Computed values of band gap, mean nearest-neighbour distance and density for crystals of space group R-3m that contain fluorine

I used VASP with PBEsol to calculate the band gap, mean nearest-neighbour distance and density of 9 crystals of space group R-3m that contain fluorine. The table collects the results.

```
crystal,band gap (eV),mean nearest-neighbour distance (Å),density (g/cm³)
LiAg4F5,0.000,2.321,7.117
Mn2PF,0.000,2.339,4.989
La2CF,0.000,2.632,6.787
BaAgF6,0.000,2.083,5.146
NdOF,0.246,2.372,6.921
Na4TlBrF4,0.684,2.478,4.563
Li4NF,0.732,1.993,1.706
ZnPtF6,2.484,1.971,4.412
Na3Li2F5,6.805,2.168,2.786
```

I find that a higher density usually goes with a smaller band gap here. I note NdOF and Mn2PF as one departure from the rule. The density of NdOF (6.921 g/cm³) is higher than that of Mn2PF (4.989 g/cm³), and still its band gap, 0.246 eV, is larger than 0.000 eV.